Zirconium-doped crystals that contain oxygen and their distance to the site's neighbours and substitution energy

Calculations with SevenNet-l3i5 in SevenNet provide the distance to the site's neighbours and substitution energy of 14 zirconium-doped crystals that contain oxygen, which are given in the table below.

| crystal | crystal structure | defect | mean distance to neighbours (Å) | substitution energy (eV) |
|---|---|---|---|---|
| LaAlO3 | R-3c | Zr-doped, cell of 40 atoms | 2.634 | 2.947 |
| ScTaO4 | C2/c | Zr-doped, cell of 24 atoms | 2.259 | 1.013 |
| La2O3 | Ia-3 | Zr-doped, cell of 40 atoms | 2.181 | 0.635 |
| Sc2AlGaO6 | R3 | Zr-doped, cell of 40 atoms | 2.143 | 1.325 |
| GdTaO4 | P2/c | Zr-doped, cell of 24 atoms | 2.139 | 1.110 |
| LiTiO2 | I4_1/amd | Zr-doped, cell of 32 atoms | 2.131 | 0.183 |
| SrHfO3 | I4/mcm | Zr-doped, cell of 40 atoms | 2.111 | 0.811 |
| Ba2SrTi3O9 | P4mm | Zr-doped, cell of 30 atoms | 2.104 | −0.614 |
| HfO2 | P4_2/nmc | Zr-doped, cell of 24 atoms | 2.098 | 0.598 |
| BaTiB2O6 | R-3 | Zr-doped, cell of 40 atoms | 2.098 | −0.882 |
| LaCuSeO | P4/nmm | Zr-doped, cell of 32 atoms | 2.089 | 1.572 |
| SrTiO3 | cubic perovskite | Zr-doped, cell of 35 atoms | 2.082 | −0.073 |
| GdO | zinc blende | Zr-doped, cell of 32 atoms | 2.078 | −0.342 |
| Hf2SiSnO8 | I-4m2 | Zr-doped, cell of 48 atoms | 1.950 | −4.688 |

On the whole, the crystals with the larger distance to the site's neighbours are also those with the higher substitution energy. Not every pair follows this pattern. For Zr-doped La2O3 the distance to the site's neighbours is 2.181 Å and for Zr-doped LaCuSeO it is 2.089 Å, so Zr-doped La2O3 has the larger distance to the site's neighbours, yet the substitution energy of Zr-doped La2O3, 0.635 eV, is lower than the 1.572 eV of Zr-doped LaCuSeO. All defects considered are neutral. Their energies are given for atoms exchanged with the pure elements.